Crystals of two elements and their minimum direct gap, formation energy and volume per atom

Below are 7 crystals of two elements. For each, the minimum direct gap, formation energy and volume per atom are given. The values come from PBEsol+D3(BJ) calculations in the unnamed plane-wave code.

```json
[
  {"crystal": "Al2O3 (C2/m)", "minimum direct gap (eV)": 4.98, "formation energy (eV/atom)": -3.103, "volume per atom (Å³)": 9.3},
  {"crystal": "Al2O3 (R3m)", "minimum direct gap (eV)": 4.20, "formation energy (eV/atom)": -3.039, "volume per atom (Å³)": 9.0},
  {"crystal": "ZrO2 (CdI2 type)", "minimum direct gap (eV)": 4.34, "formation energy (eV/atom)": -3.244, "volume per atom (Å³)": 13.5},
  {"crystal": "SO2 (Aea2)", "minimum direct gap (eV)": 3.20, "formation energy (eV/atom)": -1.130, "volume per atom (Å³)": 16.9},
  {"crystal": "Al2O3 (R-3c)", "minimum direct gap (eV)": 6.21, "formation energy (eV/atom)": -3.159, "volume per atom (Å³)": 8.4},
  {"crystal": "BP (zinc blende)", "minimum direct gap (eV)": 3.41, "formation energy (eV/atom)": -0.452, "volume per atom (Å³)": 11.3},
  {"crystal": "Al2O3 (R-3)", "minimum direct gap (eV)": 6.02, "formation energy (eV/atom)": -3.077, "volume per atom (Å³)": 8.8}
]
```

BP has the highest formation energy in the table, −0.452 eV/atom. ZrO2 has the lowest formation energy, −3.244 eV/atom. There is a negative tendency. Where the minimum direct gap is larger, the formation energy is mostly lower.

Not every pair fits. For Al2O3 (R-3) the minimum direct gap is 6.02 eV and the formation energy is −3.077 eV/atom. For ZrO2 they are 4.34 eV and −3.244 eV/atom. The formation energy of Al2O3 (R-3) is higher, although its minimum direct gap is larger. Crystals that contain aluminium: 4 entries, mean formation energy −3.095 eV/atom. All others: mean formation energy −1.609 eV/atom.